For each of 11 crystals that contain tin, the table shows the volume per atom, formation energy and density of states near the Fermi level. These are calculated values (rev-vdW-DF2, VASP).

```
crystal            volume per atom (Å³)  formation energy (eV/atom)  DOS within 0.2 eV of the Fermi level (states/eV per atom)
WSnTe4 (P2/m)                      29.2                       0.009                                                       0.52
ZnSn2Se3 (I4/mmm)                  25.2                      -0.414                                                       0.10
WSnSe4 (P2/m)                      24.0                      -0.283                                                       0.39
MoSnSe4 (P-6m2)                    23.0                      -0.282                                                       0.33
TaSn2S6 (P-3m1)                    21.7                      -0.695                                                       0.24
MnSn (P2_13)                       16.8                       0.154                                                       0.59
Cu2GeSnO4 (Cm)                     15.4                      -0.903                                                       0.34
Cu2GeSnO4 (P4mm)                   14.1                      -0.936                                                       0.30
CuSnO2 (Pm)                        13.9                      -0.926                                                       0.30
MgCuSn2H6 (Amm2)                   13.7                       0.253                                                       0.14
CrSiSnO6 (R3)                      10.6                      -2.046                                                       0.45
```

MnSn has the highest density of states near the Fermi level in the table, at 0.59 states/eV per atom. ZnSn2Se3 has the lowest density of states near the Fermi level, at 0.10 states/eV per atom. Sorting by density of states near the Fermi level leaves the volume per atom scattered without a visible pattern. Keep in mind that some of these crystals have only been described on paper. The calculations do not tell us whether all of them can be made.